# Calculated defect formation energy, outward shift of the neighbours and gap between filled and empty levels of oxygen vacancies

Here we look at 9 oxygen vacancies. For each one, r2SCAN calculations in VASP 6.6.1 gave the defect formation energy, outward shift of the neighbours and gap between filled and empty levels shown in the table.

| crystal | crystal structure | defect | defect formation energy (eV) | mean outward shift of neighbours (Å) | gap between filled and empty levels (eV) |
|---|---|---|---|---|---|
| ZnSiO3 | R32 | O vacancy (2-fold site), cell of 39 atoms | 6.5 | 0.14 | 2.60 |
| Ga3PO7 | R3m | O vacancy (3-fold site), cell of 32 atoms | 5.1 | 0.03 | 3.31 |
| In2O3 | Ia-3 | O vacancy, cell of 39 atoms | 1.2 | -0.02 | 1.27 |
| Mg5ZnO6 | C2/m | O vacancy (next to 4 Mg and 2 Zn), cell of 23 atoms | 6.2 | -0.04 | 2.72 |
| MgZn3O4 | Pmm2 | O vacancy (next to 2 Mg and 2 Zn), cell of 31 atoms | 5.2 | -0.11 | 2.21 |
| K6Si2O7 | P2_1/c | O vacancy (site 4 of 4), cell of 29 atoms | 6.2 | -0.12 | 2.57 |
| Ta2O5 | C2/c | O vacancy (site 1 of 3), cell of 27 atoms | 2.4 | -0.15 | 1.42 |
| MgZn4CdO6 | P3m1 | O vacancy (site 3 of 6), cell of 35 atoms | 4.3 | -0.20 | 0.94 |
| Al2SiO5 | Pnma | O vacancy (next to 1 Al and 1 Si), cell of 31 atoms | 6.1 | -0.27 | 5.23 |

The outward shift of the neighbours ranges from -0.27 Å for the O vacancy in Al2SiO5 up to 0.14 Å for the O vacancy in ZnSiO3. Sorting by defect formation energy does not sort the crystals by outward shift of the neighbours in any clear way, so the two seem unrelated in this table. Compare the O vacancy in Mg5ZnO6 and the O vacancy in Al2SiO5: the defect formation energy is almost equal (6.2 eV against 6.1 eV), while the outward shift of the neighbours is -0.04 Å against -0.27 Å. These are neutral defects, and their energies refer to exchange of atoms with the pure elements.